# Calculated density and mean nearest-neighbour distance of crystals that contain germanium

In this section I turn to 18 crystals that contain germanium. Their density and mean nearest-neighbour distance, as listed below, come from calculations with GFN1-xTB that I carried out in tblite. I have included the mean atomic mass for reference. It is taken from the formula, not computed.

| crystal | structure | density (g/cm³) | mean atomic mass (u) | mean nearest-neighbour distance (Å) |
|---|---|---|---|---|
| Si3Ge | Cmcm | 2.90 | 39.2 | 2.43 |
| Si8Ge2SnC | Cm | 3.35 | 41.7 | 2.28 |
| Si4GeSn | P-1 | 3.54 | 50.6 | 2.43 |
| Si4GeC5 | I-4m2 | 3.55 | 24.5 | 1.94 |
| Si6Ge5C | P3m1 | 3.59 | 45.3 | 2.33 |
| Si3Ge5 | P3m1 | 3.96 | 55.9 | 2.47 |
| Si3Ge5 | Cm | 3.97 | 55.9 | 2.46 |
| Si6Ge9Sn | P3m1 | 4.11 | 58.8 | 2.47 |
| Si5GeSnC5 | P3m1 | 4.16 | 32.7 | 1.98 |
| Si5Ge2SnC4 | P3m1 | 4.16 | 37.7 | 2.01 |
| SiGe5 | P3m1 | 4.52 | 65.2 | 2.49 |
| SiGe7 | Pmm2 | 4.63 | 67.1 | 2.49 |
| SiGe5Sn2 | R3m | 5.03 | 78.6 | 2.53 |
| Si4Ge3PbC2 | R3m | 5.11 | 56.1 | 2.17 |
| SiGe5Sn4 | Imm2 | 5.28 | 86.6 | 2.55 |
| SiGeSn6 | P-4m2 | 5.48 | 101.6 | 2.68 |
| Ge2Sn | Imma | 5.48 | 88.0 | 2.52 |
| Co2Ni2Si3Ge | P1 | 6.32 | 49.0 | 2.34 |

- The highest density in the table belongs to Co2Ni2Si3Ge and the lowest to Si3Ge.
- A higher density goes, in most cases, with a higher mean atomic mass.
- A counterexample: Si5GeSnC5 (density 4.16 g/cm³, mean atomic mass 32.7 u) and Si4GeSn (density 3.54 g/cm³, mean atomic mass 50.6 u). The density of Si5GeSnC5 is higher, yet its mean atomic mass is lower.
- Despite its heavier atoms, Si4GeSn is less dense than Si5GeSnC5. The reason is the volume per atom, 23.715 Å³ for Si4GeSn and 13.047 Å³ for Si5GeSnC5.